Calculated maximum gap near the Fermi level, defect formation energy and maximum shift of a host atom for point defects in crystals that contain germanium

We calculated maximum gap near the Fermi level, defect formation energy and maximum shift of a host atom for 13 point defects in crystals that contain germanium with LDA in GPAW 26.7.0, and the results are collected in the table below.

```json
[
  {"crystal": "Si2Ge3SnN8", "crystal structure": "Pm", "defect": "N vacancy (site 5 of 8), cell of 27 atoms", "max. gap near the Fermi level (eV)": 1.305, "defect formation energy (eV)": 5.567, "max. shift of a host atom (Å)": 0.1},
  {"crystal": "Si5Ge", "crystal structure": "C2/m", "defect": "Li interstitial, cell of 37 atoms", "max. gap near the Fermi level (eV)": 0.230, "defect formation energy (eV)": 0.008, "max. shift of a host atom (Å)": 0.1},
  {"crystal": "Si7Ge", "crystal structure": "R3m", "defect": "Li interstitial, +1% biaxial strain in the (0001) plane, cell of 33 atoms", "max. gap near the Fermi level (eV)": 0.337, "defect formation energy (eV)": 0.015, "max. shift of a host atom (Å)": 0.1},
  {"crystal": "SiGeSe2S2", "crystal structure": "C2", "defect": "Ge-on-Si antisite, cell of 30 atoms", "max. gap near the Fermi level (eV)": 1.421, "defect formation energy (eV)": 0.807, "max. shift of a host atom (Å)": 0.1},
  {"crystal": "Ti2Pt2SiGe", "crystal structure": "P-4m2", "defect": "Pt-on-Ge antisite, cell of 24 atoms", "max. gap near the Fermi level (eV)": 0.212, "defect formation energy (eV)": 2.487, "max. shift of a host atom (Å)": 0.1},
  {"crystal": "Si3GeO8", "crystal structure": "C2", "defect": "Ge-on-Si antisite (site 1 of 2), cell of 24 atoms", "max. gap near the Fermi level (eV)": 4.441, "defect formation energy (eV)": 3.714, "max. shift of a host atom (Å)": 0.1},
  {"crystal": "Si2GeN4", "crystal structure": "Pm", "defect": "N vacancy (site 4 of 8), cell of 27 atoms", "max. gap near the Fermi level (eV)": 1.531, "defect formation energy (eV)": 5.843, "max. shift of a host atom (Å)": 0.2},
  {"crystal": "Ge4SN4O", "crystal structure": "Cm", "defect": "Ge vacancy (4-fold site), cell of 29 atoms", "max. gap near the Fermi level (eV)": 2.041, "defect formation energy (eV)": 10.578, "max. shift of a host atom (Å)": 0.2},
  {"crystal": "Si9Ge3N16", "crystal structure": "P1", "defect": "Si interstitial, cell of 29 atoms", "max. gap near the Fermi level (eV)": 1.831, "defect formation energy (eV)": 4.997, "max. shift of a host atom (Å)": 0.3},
  {"crystal": "Ge2TeS", "crystal structure": "Cm", "defect": "Ge vacancy (site 1 of 2), cell of 35 atoms", "max. gap near the Fermi level (eV)": 0.566, "defect formation energy (eV)": 0.765, "max. shift of a host atom (Å)": 0.4},
  {"crystal": "SiGe4", "crystal structure": "C2/m", "defect": "H interstitial, cell of 31 atoms", "max. gap near the Fermi level (eV)": 0.263, "defect formation energy (eV)": 1.145, "max. shift of a host atom (Å)": 0.5},
  {"crystal": "GeO2", "crystal structure": "P3_221", "defect": "Ge vacancy, cell of 26 atoms", "max. gap near the Fermi level (eV)": 1.532, "defect formation energy (eV)": 12.501, "max. shift of a host atom (Å)": 0.7},
  {"crystal": "SiGe3Se4S4", "crystal structure": "P1", "defect": "Ge vacancy (site 2 of 3), cell of 35 atoms", "max. gap near the Fermi level (eV)": 0.917, "defect formation energy (eV)": 2.779, "max. shift of a host atom (Å)": 1.9}
]
```

The defect formation energy is highest for the Ge vacancy in GeO2, at 12.501 eV, and lowest for the Li interstitial in Si5Ge, at 0.008 eV. In most cases a higher defect formation energy goes along with a larger maximum gap near the Fermi level. Compare the Pt-on-Ge antisite in Ti2Pt2SiGe with the Li interstitial in Si7Ge: the Pt-on-Ge antisite in Ti2Pt2SiGe has the higher defect formation energy, 2.487 eV against 0.015 eV, and still its maximum gap near the Fermi level is smaller, 0.212 eV against 0.337 eV. A further case is the N vacancy in Si2GeN4. With 5.843 eV, it has the higher defect formation energy compared with 3.714 eV for the Ge-on-Si antisite in Si3GeO8, yet its maximum gap near the Fermi level of 1.531 eV is smaller than the 4.441 eV found for the Ge-on-Si antisite in Si3GeO8. The 3 crystals that contain oxygen have a mean defect formation energy of 8.931 eV, against 2.441 eV for the rest. The defects are neutral, and their energies are for atoms exchanged with the pure elements.